This table holds minimum direct gaps of 8 crystals that contain scandium. None of it is measured. I calculated everything with WC in FLEUR MaX-R8.1. The structures were relaxed beforehand with r2SCAN. I took the mean atomic mass from the formula, not from the calculations.

```
crystal    structure  minimum direct gap (eV)  mean atomic mass (u)
ScAlN2          Pmmn                      0.8                  25.0
Sc4AlN5         I4/m                      1.1                  27.7
ScAl2InN4       P2/m                      1.9                  33.7
ScGaN2          R-3m                      2.7                  35.7
ScGaN2          Pmmn                      1.4                  35.7
Sc2CdO4       spinel                      2.7                  38.0
ScInN2        P4/mmm                      0.7                  46.9
ScInN2          Pmmn                      1.9                  46.9
```

In the series ScAlN2 0.8 eV, ScGaN2 (Pmmn) 1.4 eV, ScInN2 (Pmmn) 1.9 eV, one element steps down its group, and the minimum direct gap rises at each step. The mean atomic mass and the minimum direct gap show no clear connection here.